**Calculated volume per atom and density of crystals of space group P6/mmm**

Calculated volume per atom and density are given for 19 crystals of space group P6/mmm. The calculations used revPBE and were run in VASP 6.6.1. The column of mean atomic mass is included for reference and is determined by composition alone.

| crystal | mean atomic mass (u) | volume per atom (Å³) | density (g/cm³) |
|---|---|---|---|
| Al | 27.0 | 17.44 | 2.6 |
| Sc | 45.0 | 25.29 | 3.0 |
| Ti | 47.9 | 17.49 | 4.5 |
| Mn | 54.9 | 10.95 | 8.3 |
| Co | 58.9 | 10.73 | 9.1 |
| Cu | 63.5 | 12.57 | 8.4 |
| CeRh3B2 | 78.4 | 13.61 | 9.6 |
| Mo | 96.0 | 16.32 | 9.8 |
| Ru | 101.1 | 14.27 | 11.8 |
| Pd | 106.4 | 15.95 | 11.1 |
| Cd | 112.4 | 24.95 | 7.5 |
| Sb | 121.8 | 27.99 | 7.2 |
| La | 138.9 | 38.63 | 6.0 |
| Ta | 180.9 | 18.91 | 15.9 |
| W | 183.8 | 16.74 | 18.2 |
| Re | 186.2 | 15.29 | 20.2 |
| Ir | 192.2 | 15.13 | 21.1 |
| Pt | 195.1 | 16.21 | 20.0 |
| TlBi2 | 207.4 | 33.44 | 10.3 |

At the upper end of the density range is Ir with 21.1 g/cm³. At the lower end is Al with 2.6 g/cm³. Crystals with a higher mean atomic mass tend to have a higher density as well, though not in every case.

The tendency does not hold for La compared with CeRh3B2. With a higher mean atomic mass (138.9 u, against 78.4 u for CeRh3B2), La has a lower density, 6.0 g/cm³ against 9.6 g/cm³. The lower density of La compared with CeRh3B2 comes from the volume per atom: 38.63 Å³ for La, 13.61 Å³ for CeRh3B2. This more than offsets the heavier atoms of La.